Young's modulus and mean nearest-neighbour distance of crystals of space group Cm

I ran MACE-MPA-0 calculations in MACE 0.3.16 for 11 crystals of space group Cm. The table gives their Young's modulus and mean nearest-neighbour distance. The mean atomic mass was not calculated. It is read off from the formula of each crystal.

```
crystal      Young's modulus (GPa)  mean nearest-neighbour distance (Å)  mean atomic mass (u)
LuGa2InO6                   145.63                               1.9594                  52.5
AlGa3In2N6                  195.65                               1.9633                  45.8
MgCdCuO3                     68.11                               2.0104                  41.4
TaNb4VC2N4                  327.11                               2.2123                  57.0
AlIn2BSbAs3                  50.63                               2.3939                  76.7
AlGaIn3P5                    92.31                               2.4520                  59.6
Ga2Ni3Sn2                   101.10                               2.5037                  79.0
Al2InSb2As                   58.98                               2.5880                  81.2
W5Si6Ge4                    413.61                               2.6217                  91.9
TaWSi2Ge2                   320.77                               2.6733                  94.4
TiNb2Mo5                    217.45                               2.7339                  89.2
```

Crystals with a higher mean atomic mass mostly have a larger mean nearest-neighbour distance as well. It is a tendency, not a strict rule. Against this, LuGa2InO6 has a higher mean atomic mass than MgCdCuO3 (52.5 u against 41.4 u). Its mean nearest-neighbour distance, 1.9594 Å, is smaller than that of MgCdCuO3, 2.0104 Å. The largest mean nearest-neighbour distance belongs to TiNb2Mo5, with 2.7339 Å. The smallest belongs to LuGa2InO6, with 1.9594 Å.